The table below lists formation energy and effective hole mass for 11 crystals that contain carbon, all calculated with PBE+D3(BJ) in VASP.

```
crystal       structure  formation energy (eV/atom)  hole mass (mₑ)
SiGePb2C4          P3m1                      0.9662            0.15
SiPbC2           P6_3mc                      0.8463            0.26
NbBiC2              R3m                      0.7685            0.61
TaBiC2              R3m                      0.7061            0.68
TaSbC2              R3m                      0.6067            0.55
K4PbCS              R3m                      0.0075            4.96
SiC         zinc blende                     -0.3198            0.50
Li2Be2CS           P4mm                     -0.5119            0.78
SiGe2CN4O2           P1                     -0.6299            1.62
As2CO5             Imm2                     -0.9026            1.71
Ti2CO2            I-4m2                     -1.7754            2.81
```

SiGePb2C4 comes out with the highest formation energy, 0.9662 eV/atom. The lowest formation energy belongs to Ti2CO2, at -1.7754 eV/atom. On the whole, crystals with a higher formation energy have a smaller effective hole mass, though not every pair follows this. Not every pair follows it. For TaBiC2 the formation energy is 0.7061 eV/atom and for SiC it is -0.3198 eV/atom, but the effective hole mass of TaBiC2 (0.68 mₑ) is larger than that of SiC (0.50 mₑ). Splitting the table: the 3 crystals that contain oxygen average -1.1026 eV/atom in formation energy, the rest 0.3837 eV/atom.